For 9 sheets that contain bromine, I give the density of states near the Fermi level, band gap and energy above the bulk below. These are calculated values, obtained with PBE+D3(BJ) as implemented in VASP.

```
crystal             form  DOS within 0.2 eV of the Fermi level (states/eV per atom)  band gap (eV)  energy above the bulk (J/m²)
HgPBr           5 layers                                                      0.129          0.000                         0.439
TaAsBr          2 layers                                                      0.999          0.000                         0.649
Fe2PBr          2 layers                                                      0.658          0.000                         0.570
NbVAs2Br2       2 layers                                                      0.688          0.000                         0.582
Sb4As3Br3       2 layers                                                      0.137          0.000                         0.382
TaPtAs2Br2      2 layers                                                      0.504          0.000                         0.490
WAsBr           2 layers                                                      0.441          0.000                         0.688
CuBr2           2 layers                                                      0.680          0.000                         0.295
ZrTiBr2     single layer                                                      0.599          0.000                         0.374
```

There is no evident trend connecting the density of states near the Fermi level with the energy above the bulk in these data.